# Tabulated maximum shift of a host atom and gap between filled and empty levels of point defects in crystals that contain niobium

This memo reports the maximum shift of a host atom and gap between filled and empty levels of 11 point defects in crystals that contain niobium. All values were calculated with r2SCAN using the unnamed code.

```
crystal      crystal structure                                                      defect  max. shift of a host atom (Å)  gap between filled and empty levels (eV)
K2NbSbO6                  Pmm2                   O vacancy (site 5 of 5), cell of 39 atoms                           0.04                                     0.174
NbReMoS6                     –  S vacancy (next to 1 Mo and 2 Re), sheet, cell of 26 atoms                           0.09                                     0.364
Li2TaNbO6                   R3                   O vacancy (site 2 of 2), cell of 39 atoms                           0.12                                     0.688
K2TaNbO6                P4/mmm                  O vacancy (next to 2 Ta), cell of 39 atoms                           0.12                                     0.000
Ta3NbN4                   Cmm2                                Nb vacancy, cell of 31 atoms                           0.14                                     0.000
LaYNb2O8                    C2                           Nb interstitial, cell of 25 atoms                           0.29                                     0.488
Ba3MgTaNbO9               P3m1                           Nb interstitial, cell of 31 atoms                           0.67                                     0.357
LiNbO3                     R3c                            O interstitial, cell of 41 atoms                           0.72                                     3.308
NbSbO4                  Pna2_1                           Nb interstitial, cell of 49 atoms                           0.87                                     0.602
Lu4NbAlO10                  Cc                  O vacancy (site 5 of 10), cell of 31 atoms                           0.92                                     1.576
Na2TaNbO6                   R3                           Ta interstitial, cell of 41 atoms                           3.23                                     0.990
```

The data indicate that gap between filled and empty levels and maximum shift of a host atom tend to increase together. A larger gap between filled and empty levels is mostly accompanied by a larger maximum shift of a host atom. One exception is the O vacancy in Li2TaNbO6, compared with the Nb interstitial in Ba3MgTaNbO9. Although the gap between filled and empty levels of the O vacancy in Li2TaNbO6 is larger (0.688 eV against 0.357 eV), its maximum shift of a host atom (0.12 Å) is smaller than that of the Nb interstitial in Ba3MgTaNbO9 (0.67 Å).